# Minimum direct gap, electron affinity and ionisation energy computed for films with (11-20) faces

SIESTA 5.4.2 was used to calculate the minimum direct gap, electron affinity and ionisation energy of 8 films with (11-20) faces with vdW-DF-cx, and the results were entered in the table. The crystal structures had been relaxed beforehand with r2SCAN.

| crystal | crystal structure | film | minimum direct gap (eV) | electron affinity (eV) | ionisation energy (eV) |
|---|---|---|---|---|---|
| GaInP2(11-20) | P3m1 | 6.0 Å | 1.3 | 4.327 | 5.425 |
| InP(11-20) | wurtzite | 6.3 Å | 1.6 | 4.181 | 5.472 |
| Al2GaIn2As5(11-20) | R3m | 8.3 Å | 1.4 | 3.839 | 5.079 |
| Al4SbAs2P(11-20) | P3m1 | 8.2 Å | 1.4 | 3.685 | 5.095 |
| GaBN2(11-20) | P3m1 | 8.6 Å | 2.2 | 3.023 | 5.208 |
| MgZnSeS(11-20) | R3m | 4.0 Å | 3.4 | 2.957 | 6.327 |
| SiGeSn(11-20) | P3m1 | 4.2 Å, H-capped | 2.1 | 2.924 | 4.916 |
| ScAl3N4(11-20) | P3m1 | 8.0 Å | 2.5 | 2.318 | 4.861 |

The largest minimum direct gap was calculated for MgZnSeS(11-20), at 3.4 eV, and the smallest minimum direct gap for GaInP2(11-20), at 1.3 eV. Crystals with a larger electron affinity tended to have a smaller minimum direct gap. An exception was InP(11-20): its electron affinity of 4.181 eV was larger than the 3.685 eV of Al4SbAs2P(11-20), yet its minimum direct gap, 1.6 eV, was larger than that of Al4SbAs2P(11-20), 1.4 eV. The 3 crystals that contain indium had a mean minimum direct gap of 1.4 eV, the others a mean of 2.3 eV.